Computed net spin moments per atom for crystals that contain iron

For 8 crystals that contain iron I calculated net spin moments per atom with PBE. The runs were done in GPAW 26.7.0, and the results are in the table. All calculations use structures relaxed previously with PBEsol. The average atomic mass column is taken from the chemical formula, not computed.

```json
[
  {"crystal": "FeMoBiP", "structure": "P3m1", "mean atomic mass (u)": 97.9, "net moment per atom (μB)": 0.32},
  {"crystal": "Fe3Co2Pt", "structure": "P4/mmm", "mean atomic mass (u)": 80.1, "net moment per atom (μB)": 1.92},
  {"crystal": "Fe2TeSe", "structure": "Pmmn", "mean atomic mass (u)": 79.6, "net moment per atom (μB)": 0.80},
  {"crystal": "Y3FeCu", "structure": "P6_3/m", "mean atomic mass (u)": 77.2, "net moment per atom (μB)": 0.03},
  {"crystal": "Mn3Fe3Sn2", "structure": "P-6m2", "mean atomic mass (u)": 71.2, "net moment per atom (μB)": 1.38},
  {"crystal": "CrFeGe", "structure": "P6_3/mmc", "mean atomic mass (u)": 60.2, "net moment per atom (μB)": 1.34},
  {"crystal": "Fe3CoB4", "structure": "C222_1", "mean atomic mass (u)": 33.7, "net moment per atom (μB)": 0.53},
  {"crystal": "Li3FeN2", "structure": "Ibam", "mean atomic mass (u)": 17.4, "net moment per atom (μB)": 0.15}
]
```

Knowing the net spin moment per atom of a crystal here tells you little about its mean atomic mass.